### Table of formation energy, volume per atom and density for crystals of space group Cmmm that contain sulfur

This table gives the formation energy, volume per atom and density for 9 crystals of space group Cmmm that contain sulfur. The values come from calculations with PBEsol, done in VASP 6.6.1. Unlike the other columns, the mean atomic mass comes from the formula alone.

```
crystal,formation energy (eV/atom),volume per atom (Å³),mean atomic mass (u),density (g/cm³)
TaSO,-1.750,15.13,76.34,8.38
NbSO,-1.744,15.15,46.99,5.15
VSO,-1.571,12.81,33.00,4.28
Hf3TiS8,-1.203,18.61,69.98,6.25
HfMoS4,-0.919,19.96,67.11,5.58
SnSO4,-0.890,11.17,35.79,5.32
AlWS4,-0.598,18.59,56.51,5.05
Pb4TeSeS2,-0.458,28.39,137.44,8.04
W2TeS6O3,-0.457,22.44,61.30,4.54
```

The volume per atom of Pb4TeSeS2 is 28.39 Å³, the largest in the table. The volume per atom of SnSO4 is 11.17 Å³, the smallest. Most crystals with a higher mean atomic mass also have a larger volume per atom. The rule is not strict.

TaSO does not fit the pattern when set beside W2TeS6O3. Its mean atomic mass is higher (76.34 u against 61.30 u). Its volume per atom is smaller (15.13 Å³ against 22.44 Å³). Consider VSO 12.81 Å³, NbSO 15.15 Å³, TaSO 15.13 Å³. Only one element changes, going down its group. The volume per atom shows no steady trend. If only the 5 crystals that contain oxygen are counted, the mean volume per atom is 15.34 Å³. The other crystals give a mean of 21.39 Å³.